The table below lists the defect formation energy, maximum shift of a host atom and outward shift of the neighbours I have calculated so far for 18 silicon vacancies in crystals that contain tin, using MACE-MPA-0 in MACE.

| crystal | crystal structure | defect | defect formation energy (eV) | max. shift of a host atom (Å) | mean outward shift of neighbours (Å) |
|---|---|---|---|---|---|
| SiSn3C4 | P-43m | Si vacancy, cell of 31 atoms | 5.56 | 0.4 | 0.38 |
| SnSiO4 | Cmmm | Si vacancy, cell of 23 atoms | 12.88 | 0.3 | 0.20 |
| Si2GeSnO8 | Cmm2 | Si vacancy (site 1 of 2), cell of 23 atoms | 12.61 | 0.2 | 0.10 |
| Si2GeSn | P-6m2 | Si vacancy (next to 4 Si), cell of 31 atoms | 2.73 | 0.3 | -0.16 |
| Si5Ge6Sn | Cm | Si vacancy (site 4 of 5), cell of 35 atoms | 2.11 | 0.2 | -0.22 |
| Si7Sn | Cm | Si vacancy (site 1 of 7), cell of 31 atoms | 2.56 | 0.5 | -0.24 |
| Si5Sn3 | Amm2 | Si vacancy (site 1 of 4), cell of 31 atoms | 1.19 | 0.5 | -0.26 |
| Si10GeSn | Cm | Si vacancy (site 2 of 6), cell of 35 atoms | 1.79 | 0.7 | -0.28 |
| Si14GeSn | P-42m | Si vacancy (site 5 of 5), cell of 31 atoms | 2.19 | 0.4 | -0.32 |
| Si4GeSn3 | P2 | Si vacancy (site 2 of 3), cell of 31 atoms | 0.96 | 0.7 | -0.33 |
| Si4Ge7Sn | P3m1 | Si vacancy (site 3 of 4), cell of 47 atoms | 1.48 | 2.0 | -0.49 |
| Si3Sn2 | R3m | Si vacancy (site 1 of 6), cell of 29 atoms | -0.62 | 2.2 | -0.49 |
| Si3Ge5Sn2 | R3m | Si vacancy (site 1 of 3), cell of 29 atoms | 0.14 | 2.0 | -0.54 |
| Si4Ge5Sn | Imm2 | Si vacancy (site 1 of 2), cell of 29 atoms | 0.86 | 2.1 | -0.55 |
| Si3Ge4Sn | P3m1 | Si vacancy (next to 4 Si), cell of 31 atoms | 2.15 | 2.0 | -0.56 |
| Si9Sn | Cm | Si vacancy (site 3 of 9), cell of 29 atoms | 1.42 | 2.2 | -0.58 |
| Si3Sn | Pmn2_1 | Si vacancy (next to 4 Si), cell of 31 atoms | 1.27 | 2.2 | -0.58 |
| Si2Ge2Sn | Cm | Si vacancy (next to 3 Ge and 1 Si), cell of 29 atoms | 1.21 | 2.2 | -0.58 |

On the whole, a smaller maximum shift of a host atom is mostly found in the crystals whose defect formation energy is higher. The trend fails for the Si vacancy in Si3Ge4Sn and the Si vacancy in Si5Sn3. The Si vacancy in Si3Ge4Sn leads in defect formation energy, 2.15 eV to 1.19 eV, and yet its maximum shift of a host atom of 2.0 Å is larger than the 0.5 Å of the Si vacancy in Si5Sn3. The Si vacancy in Si14GeSn and the Si vacancy in Si3Ge4Sn have nearly the same defect formation energy (2.19 eV and 2.15 eV), yet their maximum shift of a host atom differs clearly, at 0.4 Å against 2.0 Å. For the defects, which are neutral, I give energies for atoms exchanged with the pure elements.